**Crystals that contain selenium compared by mean nearest-neighbour distance, density and formation energy**

We calculated the mean nearest-neighbour distance, density and formation energy of 10 crystals that contain selenium with revTPSS, running the calculations in VASP 6.6.1. The table gathers the results. The mean atomic mass was not calculated in the usual sense. You can get it from the formula alone.

```
crystal     structure  mean nearest-neighbour distance (Å)  density (g/cm³)  formation energy (eV/atom)  mean atomic mass (u)
Ge3Te2Se       I4/mmm                               2.8264             6.36                      −0.133                 92.01
Hg3TeSeS         Imm2                               2.6782             7.60                      −0.096                140.07
Ni2SeS           P3m1                               2.1884             5.61                      −0.095                 57.10
CuSe        rock salt                               2.5332             7.28                      −0.032                 71.26
Pb4TeSe2S      P4/mmm                               3.0206             8.01                      −0.499                143.30
Rb2CdSe2O6       R-3m                               2.0140             4.62                      −1.263                 48.84
Tl2CdSe2O6       R-3m                               1.9943             6.84                      −0.877                 70.46
SnPb4Se5       I4/mmm                               3.0357             7.80                      −0.560                134.24
Pb2TeSe            Cm                               3.0954             8.07                      −0.435                155.24
PbSe        rock salt                               3.0716             8.20                      −0.563                143.09
```

In this table, mean atomic mass and density tend to move in the same direction, with a higher mean atomic mass in most cases pairing with a higher density. Ge3Te2Se and CuSe run against this tendency. Ge3Te2Se has the higher mean atomic mass of the two (92.01 u and 71.26 u), while its density is lower (6.36 g/cm³ and 7.28 g/cm³). Even with heavier atoms, Ge3Te2Se ends up less dense than CuSe. The larger volume per atom explains this fully, since it is 24.008 Å³ for Ge3Te2Se and 16.255 Å³ for CuSe. Scanning the density column, you will find the largest value for PbSe, at 8.20 g/cm³, and the smallest for Rb2CdSe2O6, at 4.62 g/cm³.